## A table of density of states near the Fermi level and work function for films with (110) faces

What the table holds is the density of states near the Fermi level and work function of 15 films with (110) faces, and every value comes from an r2SCAN calculation run in VASP. Before any of these calculations, the crystal structures had been relaxed with PBEsol, which is another method.

| crystal | crystal structure | film | DOS within 0.2 eV of the Fermi level (states/eV per atom) | work function (eV) |
|---|---|---|---|---|
| MgAgSb(110) | half-Heusler | 4.6 Å | 0.087 | 3.9 |
| HfC(110) | rock salt | 13.0 Å | 0.262 | 3.6 |
| LaSb(110) | rock salt | 11.4 Å | 0.305 | 3.6 |
| ZrSi2(110) | Cmcm | 10.7 Å | 0.309 | 3.0 |
| Al2Pt(110) | – | 8 Å, Al at the surface | 0.406 | 4.5 |
| AlPd(110) | – | 10 Å, Al at the surface | 0.410 | 4.6 |
| TiH2(110) | fluorite | 7.7 Å | 0.447 | 3.1 |
| NbO(110) | Pm-3m | 9.9 Å | 0.537 | 3.1 |
| Al4CoPtRu2(110) | P4/mmm | 8.4 Å | 0.541 | 4.9 |
| TiNbCu4(110) | Amm2 | 5.7 Å | 0.622 | 3.9 |
| NbAs2(110) | I4/mmm | 4.8 Å | 0.632 | 4.6 |
| RuO2(110) | Pa-3 | 3.4 Å | 0.785 | 5.4 |
| Al5CoNi4(110) | P4/mmm | 4.0 Å | 0.823 | 4.8 |
| Ta2W(110) | – | 14 Å, W at the surface | 1.105 | 4.8 |
| Ta(110) | bcc | 18.6 Å | 1.228 | 4.9 |

If we look down the density of states near the Fermi level column, Ta(110) has the highest density of states near the Fermi level, 1.228 states/eV per atom, while MgAgSb(110) has the lowest density of states near the Fermi level, 0.087 states/eV per atom. On the whole, work function and density of states near the Fermi level go up together, in the sense that crystals whose work function is larger mostly have a higher density of states near the Fermi level. Not every pair fits. With 3.9 eV, MgAgSb(110) has a larger work function than TiH2(110) (3.1 eV), and still its density of states near the Fermi level of 0.087 states/eV per atom is lower than that of TiH2(110), 0.447 states/eV per atom.